For 8 crystals of space group Amm2 we tabulate the density and mean nearest-neighbour distance. These are computed results, obtained with SevenNet-l3i5 using SevenNet.

| crystal | density (g/cm³) | mean nearest-neighbour distance (Å) |
|---|---|---|
| CsRb3Pd2Bi2As2 | 5.159 | 3.0002 |
| TiAl6Ru3 | 5.934 | 2.5877 |
| SiGe4SnPb2 | 6.093 | 2.5710 |
| TiNbSi4 | 4.725 | 2.5250 |
| La3ScO6 | 5.815 | 2.2626 |
| BaCaHf2O6 | 7.302 | 2.1597 |
| ZrHf3O8 | 9.172 | 2.0676 |
| ZrTiPb2O6 | 7.442 | 2.0414 |

The largest mean nearest-neighbour distance in the table belongs to CsRb3Pd2Bi2As2, at 3.0002 Å, and the smallest to ZrTiPb2O6, at 2.0414 Å. As a general trend, a crystal with a larger mean nearest-neighbour distance tends to have a lower density. One case running against this is TiAl6Ru3, whose mean nearest-neighbour distance (2.5877 Å) exceeds that of TiNbSi4 (2.5250 Å) while its density (5.934 g/cm³) is higher than that of TiNbSi4 (4.725 g/cm³).